We computed the volume per atom and density of 9 crystals that contain oxygen at the PBE level in the unnamed code, and the table gathers the values. The mean atomic mass in the table is not a calculated quantity. It follows directly from the chemical formula.

| crystal | volume per atom (Å³) | density (g/cm³) | mean atomic mass (u) |
|---|---|---|---|
| Mg5O (R-3m) | 18.6 | 2.05 | 22.92 |
| AlO3 (R-3m) | 11.4 | 2.74 | 18.74 |
| Ga2GeO2 (P-6m2) | 16.8 | 4.81 | 48.81 |
| Lu3Sc2O (P6/mmm) | 35.5 | 4.91 | 105.14 |
| Zn2O3 (Fd-3m) | 12.0 | 4.95 | 35.75 |
| La2HfO2 (P-6m2) | 25.2 | 6.44 | 97.66 |
| Bi3O (ReO3 type) | 30.6 | 8.73 | 160.73 |
| PbO2 (Cmce) | 13.3 | 9.97 | 79.73 |
| Lu2Ir2O7 (Fd-3m) | 11.9 | 10.76 | 76.94 |

The mean atomic mass and the volume per atom largely go together in this set: a higher mean atomic mass usually comes with a larger volume per atom. Compare Lu2Ir2O7 and Mg5O. Lu2Ir2O7 has the higher mean atomic mass, 76.94 u against 22.92 u, yet the volume per atom of Lu2Ir2O7, at 11.9 Å³, is smaller than the 18.6 Å³ of Mg5O. Of all the entries, Lu3Sc2O reaches the largest volume per atom (35.5 Å³), while AlO3 has the smallest volume per atom (11.4 Å³).

As usual for PBE, the calculated volumes are slightly larger than measured, and the densities correspondingly slightly lower.